### Table of band gap and bulk modulus for crystals that contain iodine

We ran GFN1-xTB calculations in tblite for 11 crystals that contain iodine. The table shows the resulting band gap and bulk modulus.

| crystal | structure | band gap (eV) | bulk modulus (GPa) |
|---|---|---|---|
| Cu2ICl | R-3m | 1.00 | 73.7 |
| Ag2ICl | R-3m | 1.50 | 55.5 |
| CuAg3I4 | R-3m | 1.59 | 62.5 |
| Cu2ICl | Pmc2_1 | 2.14 | 55.0 |
| Cu2IBr | Pmc2_1 | 2.41 | 51.1 |
| Cu3I2Br | Cm | 2.42 | 51.5 |
| Cu3I2Br | Cc | 2.48 | 51.7 |
| CuI | zinc blende | 2.68 | 53.2 |
| CuI | wurtzite | 2.70 | 53.5 |
| NaLiAg6I8 | F-43m | 2.86 | 35.5 |
| NaAg3I4 | P-43m | 2.88 | 34.0 |

Crystals with a larger band gap mostly have a lower bulk modulus. CuI (wurtzite) and Cu2IBr go against this tendency. CuI (wurtzite) has the larger band gap (2.70 eV against 2.41 eV), but its bulk modulus is higher (53.5 GPa against 51.1 GPa).